## Computed electron affinity, mean nearest-neighbour distance, ionisation energy and minimum direct gap for films that contain tantalum

The table lists 9 films that contain tantalum. For each crystal it gives the electron affinity, mean nearest-neighbour distance, ionisation energy and minimum direct gap. All values were calculated with PBEsol in VASP.

<table>
<tr><th>crystal</th><th>crystal structure</th><th>film</th><th>electron affinity (eV)</th><th>mean nearest-neighbour distance (Å)</th><th>ionisation energy (eV)</th><th>minimum direct gap (eV)</th></tr>
<tr><td>LuTaO4(010)</td><td>P2/c</td><td>10.8 Å</td><td>3.646</td><td>1.953</td><td>7.712</td><td>4.2</td></tr>
<tr><td>MgTaNbO6(100)</td><td>P-42_1m</td><td>9.5 Å</td><td>5.150</td><td>1.911</td><td>8.001</td><td>2.9</td></tr>
<tr><td>TaNbAg2O6(11-20)</td><td>R-3</td><td>8.2 Å</td><td>4.333</td><td>1.977</td><td>6.020</td><td>1.7</td></tr>
<tr><td>TaAgS3(001)</td><td>Pnma</td><td>18.4 Å</td><td>5.298</td><td>2.364</td><td>5.690</td><td>0.4</td></tr>
<tr><td>LaMg2TaO6(11-20)</td><td>R-3</td><td>11.1 Å</td><td>1.996</td><td>2.006</td><td>5.793</td><td>3.9</td></tr>
<tr><td>NaTaN2(11-20)</td><td>R-3m</td><td>7.8 Å</td><td>2.873</td><td>2.117</td><td>3.715</td><td>0.8</td></tr>
<tr><td>Li2TaNbO6(11-20)</td><td>R-3</td><td>10.3 Å</td><td>3.908</td><td>1.891</td><td>7.035</td><td>3.1</td></tr>
<tr><td>TaNO(110)</td><td>C2/m</td><td>7.4 Å</td><td>4.113</td><td>1.897</td><td>6.507</td><td>2.5</td></tr>
<tr><td>LaTaO4(010)</td><td>Cmc2_1</td><td>22.0 Å</td><td>3.045</td><td>2.021</td><td>6.314</td><td>3.3</td></tr>
</table>

Crystals with a higher ionisation energy mostly have a smaller mean nearest-neighbour distance. This is a tendency, not a strict rule. LuTaO4(010) and TaNO(110) go against this tendency. LuTaO4(010) has the higher ionisation energy, 7.712 eV against 6.507 eV. Yet its mean nearest-neighbour distance is larger, 1.953 Å against 1.897 Å. The mean nearest-neighbour distance ranges from 1.891 Å to 2.364 Å. The low end is Li2TaNbO6(11-20). The high end is TaAgS3(001).